# Calculated distance to the site's neighbours and change in volume per atom for point defects in crystals that contain selenium

All values of distance to the site's neighbours and change in volume per atom in this table come from PBE+D3(BJ) calculations performed with GPAW on 12 point defects in crystals that contain selenium.

```
crystal,crystal structure,defect,mean distance to neighbours (Å),change in volume (%)
Ga4Se3S,P3m1,"Fe-doped, −2.4% biaxial strain in the (0001) plane, cell of 32 atoms",2.400,-1.02
W4SeS7,Pm,14.3% P,2.424,-1.46
Ga4Te2SeS,P3m1,4.17% Si,2.546,-0.59
ZrTaSe4,C2/c,25% Al,2.557,-0.30
ZrWSe2S2,P3m1,12.5% Cl,2.612,0.03
W2Se3S,P3m1,"Cl-doped, cell of 24 atoms",2.479,-1.38
BiSe,P-3m1,"Cl-doped, cell of 36 atoms",2.960,0.60
NbWTeSe3,P3m1,"Sb-doped, cell of 24 atoms",2.742,0.10
NbSeS,P-6m2,"I-doped, cell of 24 atoms",2.821,2.24
TaSe2,P6_3mc,"Cl-doped, cell of 36 atoms",2.545,0.27
NbWSe2S2,P-6m2,"Bi-doped, cell of 24 atoms",2.673,5.61
MoSe2,P6_3/mmc,"Fe-doped, −3% biaxial strain in the (0001) plane, cell of 24 atoms",2.445,-0.30
```

In most cases, a larger change in volume per atom goes together with a larger distance to the site's neighbours. An exception is Cl-doped TaSe2: its change in volume per atom (0.27 %) is larger than that of ZrTaSe4 with 25% Al (−0.30 %), yet its distance to the site's neighbours, 2.545 Å, is smaller than that of ZrTaSe4 with 25% Al (2.557 Å). Splitting the table into the 3 crystals that contain niobium and the rest gives mean values of distance to the site's neighbours of 2.745 Å and 2.552 Å, respectively.